### Lattice parameter a and formation energy computed for crystals with the Heusler structure

Calculations with PBEsol in SIESTA yielded the lattice parameter a and formation energy of 13 crystals with the Heusler structure, which are listed below. The mean atomic mass listed in the table follows from the composition and requires no calculation.

```json
[
  {"crystal": "TiHgPt2", "mean atomic mass (u)": 159.65, "a (Å)": 6.377, "formation energy (eV/atom)": -0.685},
  {"crystal": "NaLi2As", "mean atomic mass (u)": 27.95, "a (Å)": 6.400, "formation energy (eV/atom)": -0.634},
  {"crystal": "HfAlAu2", "mean atomic mass (u)": 149.85, "a (Å)": 6.527, "formation energy (eV/atom)": -0.559},
  {"crystal": "NaLi2Bi", "mean atomic mass (u)": 61.46, "a (Å)": 6.950, "formation energy (eV/atom)": -0.533},
  {"crystal": "HfGaAu2", "mean atomic mass (u)": 160.54, "a (Å)": 6.536, "formation energy (eV/atom)": -0.437},
  {"crystal": "HfInAu2", "mean atomic mass (u)": 171.81, "a (Å)": 6.679, "formation energy (eV/atom)": -0.429},
  {"crystal": "Li2AgSb", "mean atomic mass (u)": 60.88, "a (Å)": 6.469, "formation energy (eV/atom)": -0.428},
  {"crystal": "Li2MgPb", "mean atomic mass (u)": 61.35, "a (Å)": 6.772, "formation energy (eV/atom)": -0.299},
  {"crystal": "LiCuPd2", "mean atomic mass (u)": 70.83, "a (Å)": 5.902, "formation energy (eV/atom)": -0.254},
  {"crystal": "LiTl2Bi", "mean atomic mass (u)": 156.17, "a (Å)": 7.633, "formation energy (eV/atom)": -0.158},
  {"crystal": "AlOs2Mo", "mean atomic mass (u)": 125.85, "a (Å)": 6.108, "formation energy (eV/atom)": -0.141},
  {"crystal": "LiZnCu2", "mean atomic mass (u)": 49.85, "a (Å)": 5.752, "formation energy (eV/atom)": -0.094},
  {"crystal": "Ta2HgMo", "mean atomic mass (u)": 164.61, "a (Å)": 6.533, "formation energy (eV/atom)": 0.164}
]
```

A comparison of the formation energy with the lattice parameter a reveals no clear trend for the crystals listed.